Computed volume per atom, bulk modulus and density for a set of crystals that contain oxygen

For 15 crystals that contain oxygen, we report the volume per atom, bulk modulus and density as obtained from calculations with r2SCAN+D3(BJ)-ATM, run in the unnamed plane-wave code. The column with the mean atomic mass is taken from the formula of each crystal rather than from the calculations.

| crystal | structure | mean atomic mass (u) | volume per atom (Å³) | bulk modulus (GPa) | density (g/cm³) |
|---|---|---|---|---|---|
| TiSiO4 | P-42_1m | 23.32 | 9.00 | 270.3 | 4.30 |
| SiO2 | rutile | 20.03 | 7.75 | 315.7 | 4.29 |
| GeO2 | rutile | 34.88 | 9.26 | 256.4 | 6.26 |
| SnSiO4 | P-42_1m | 35.13 | 9.77 | 249.6 | 5.97 |
| Ba2NbAlO6 | P4/mmm | 49.05 | 12.79 | 173.3 | 6.37 |
| NbPO4 | Cmcm | 31.31 | 10.94 | 149.1 | 4.75 |
| ZrSiO4 | P-42_1m | 30.55 | 10.13 | 241.4 | 5.01 |
| Ba2ZrHfO6 | P4/mmm | 64.04 | 14.64 | 169.9 | 7.26 |
| SiGeSn2O8 | Imm2 | 38.84 | 10.27 | 229.3 | 6.28 |
| Al2O3 | R-3c | 20.39 | 8.45 | 260.0 | 4.01 |
| SnO2 | rutile | 50.24 | 12.03 | 211.1 | 6.94 |
| KBa4Sb3O | I4/mcm | 107.74 | 36.07 | 28.9 | 4.96 |
| TiSiO4 | F-43m | 23.32 | 20.40 | 122.3 | 1.90 |
| ZrSi3O8 | P2/m | 25.29 | 8.94 | 284.1 | 4.70 |
| NbSiO4 | Cmmm | 30.83 | 9.61 | 293.8 | 5.33 |

Among the crystals listed, the highest bulk modulus belongs to SiO2 (315.7 GPa) and the lowest bulk modulus to KBa4Sb3O (28.9 GPa). Across the table, crystals with a higher bulk modulus tend to have a smaller volume per atom, although the trend is not strict. Set against Al2O3, NbSiO4 breaks the pattern: with 293.8 GPa its bulk modulus is higher than the 260.0 GPa of Al2O3, but with 9.61 Å³ its volume per atom is larger than the 8.45 Å³ of Al2O3. In the series SiO2 315.7 GPa, GeO2 256.4 GPa, SnO2 211.1 GPa, where only one element changes as it moves down its group, the bulk modulus falls at every step. The mean bulk modulus is 124.0 GPa among the 3 crystals that contain barium and 240.3 GPa among the rest.